# Calculated surface energy, density of states near the Fermi level and work function of films with (010) faces that contain boron

The table that follows gathers 14 films with (010) faces that contain boron together with their surface energy, density of states near the Fermi level and work function. The values are not measured but calculated, with PBEsol as implemented in VASP.

```
crystal,crystal structure,film,surface energy (J/m²),DOS within 0.2 eV of the Fermi level (states/eV per atom),work function (eV)
TaNbB2(010),Amm2,9.8 Å,4.3,0.501,4.150
AlBPN(010),Cm,4.6 Å,1.1,0.298,4.379
FeCoB(010),Ima2,10.0 Å,3.6,0.859,3.975
ScVB2(010),P2_1/m,9.2 Å,2.9,0.672,3.622
CoB(010),Cmcm,7.1 Å,2.9,0.596,5.160
CoB4(010),Pnnm,10.6 Å,3.6,0.390,5.526
FeCoB2(010),Pmc2_1,11.7 Å,3.5,0.726,4.776
CoNiB2(010),Amm2,8.6 Å,3.1,0.512,5.049
FeNi3B4(010),Amm2,7.1 Å,2.8,0.440,5.027
FeNiB2(010),Pmn2_1,15.3 Å,2.8,0.538,4.515
Ti2BC(010),P2_1/m,9.1 Å,3.7,0.516,3.903
FeNiB(010),Ima2,7.5 Å,3.2,0.811,4.043
FeB(010),Pnma,8.8 Å,3.5,0.875,4.955
Ta3B4(010),Immm,6.5 Å,4.1,0.513,4.704
```

No crystal in the table exceeds TaNbB2(010) in surface energy (4.3 J/m²), and none falls below AlBPN(010) (1.1 J/m²). Between surface energy and work function the table shows no evident connection.